The table below lists the density, bulk modulus and elastic constant C44 of 15 crystals that contain zirconium, all calculated with MACE-MPA-0 in MACE.

| crystal | density (g/cm³) | bulk modulus (GPa) | C44 (GPa) |
|---|---|---|---|
| ZrHf3C4 (Pm-3m) | 11.00 | 283.47 | 197.18 |
| Zr2HfCN2 (I4mm) | 9.07 | 261.31 | 145.99 |
| ZrHf2TaN4 (P3m1) | 12.37 | 282.48 | 133.28 |
| LaZrN2 (R-3m) | 7.29 | 186.01 | 112.16 |
| ZrHfAl4C5 (R3m) | 5.47 | 193.78 | 103.58 |
| Zr3Hf2N5 (I4/mmm) | 9.69 | 261.58 | 102.27 |
| ZrCoAs (half-Heusler) | 7.50 | 193.47 | 86.19 |
| Ba2ZrHfO6 (Fm-3m) | 7.02 | 154.36 | 82.91 |
| ZrCrN2 (P-3m1) | 6.59 | 188.83 | 79.00 |
| Ba2SrZr3O9 (P4/mmm) | 5.68 | 151.71 | 73.39 |
| SrZr2PbO6 (Fm-3m) | 6.41 | 158.93 | 66.48 |
| ZrMoCS (P-6m2) | 6.87 | 166.49 | 66.15 |
| ZrWS4 (I-4) | 4.19 | 20.68 | 2.90 |
| ZrS2 (fluorite) | 4.20 | 102.10 | 1.31 |
| Zr3HfS8 (P4/mmm) | 4.81 | 103.12 | 0.88 |

- The density is highest for ZrHf2TaN4 (12.37 g/cm³) and lowest for ZrWS4 (4.19 g/cm³).
- There is a tendency for a higher density to go with a higher bulk modulus. It is a tendency, not a strict rule.
- Compare Ba2ZrHfO6 with ZrHfAl4C5: the density is 7.02 g/cm³ for Ba2ZrHfO6 and 5.47 g/cm³ for ZrHfAl4C5, so Ba2ZrHfO6 has the higher density. Even so, its bulk modulus of 154.36 GPa is lower than the 193.78 GPa of ZrHfAl4C5.